### Crystals that contain silicon with their computed elastic constant C12, extinction coefficient at 193 nm and refractive index at 589 nm

Listed are 6 crystals that contain silicon together with their elastic constant C12, extinction coefficient at 193 nm and refractive index at 589 nm. The numbers come from calculations with PBEsol, run in GPAW.

\begin{tabular}{lrrrr}
\hline
crystal & structure & C12 (GPa) & extinction coefficient at 193 nm & refractive index at 589 nm \\
\hline
SrSiO3 & cubic perovskite & 158.6 & 0.126 & 2.036 \\
GeSiO3 & cubic perovskite & 179.6 & 1.663 & 2.892 \\
Mg2Si & antifluorite & 25.2 & 2.030 & 6.885 \\
FeSi & P2\_13 & 151.8 & 2.365 & 3.588 \\
Nb3Si & Pm-3n & 119.8 & 2.471 & 3.575 \\
WSi2 & P6\_222 & 87.0 & 3.647 & 5.274 \\
\hline
\end{tabular}

There is a general tendency for a higher elastic constant C12 to go with a lower refractive index at 589 nm. Do not expect it to hold for every pair. There are exceptions, GeSiO3 among them. Its elastic constant C12 (179.6 GPa) is higher than that of SrSiO3 (158.6 GPa), while its refractive index at 589 nm (2.892) is higher than that of SrSiO3 (2.036). The highest elastic constant C12 in the table belongs to GeSiO3, at 179.6 GPa. At the other end, Mg2Si has the lowest elastic constant C12, at 25.2 GPa.